## Calculated volume per atom and formation energy of crystals of three elements

Calculations with PBE+D3(BJ), carried out in CP2K, give the volume per atom and formation energy of the 14 crystals of three elements listed below.

| crystal | volume per atom (Å³) | formation energy (eV/atom) |
|---|---|---|
| SrInSn (Pnma) | 30.25 | -0.55 |
| AlIn3N4 (P3m1) | 14.55 | -0.29 |
| Au2ICl (Amm2) | 26.82 | -0.14 |
| BaCd2Sb2 (P-3m1) | 32.07 | -0.52 |
| SrInGe (Pnma) | 26.70 | -0.51 |
| Bi2TeO2 (I4/mmm) | 20.43 | -0.95 |
| Si4SnC5 (P3m1) | 11.39 | 0.04 |
| Si2GeC (R3m) | 15.77 | 0.38 |
| Al4BiSb3 (Pmm2) | 29.86 | -0.04 |
| InTlTe5 (C2) | 34.36 | -0.19 |
| AlInBi2 (P3m1) | 35.23 | 0.13 |
| CaCdSn (P-62m) | 26.15 | -0.54 |
| Ag2AuSn3 (Cmmm) | 21.67 | 0.05 |
| Ga6PN5 (P3m1) | 12.89 | -0.40 |

With 0.38 eV/atom, Si2GeC shows the highest formation energy of the set, whereas Bi2TeO2, at -0.95 eV/atom, shows the lowest formation energy. No clear relation between volume per atom and formation energy appears in this table.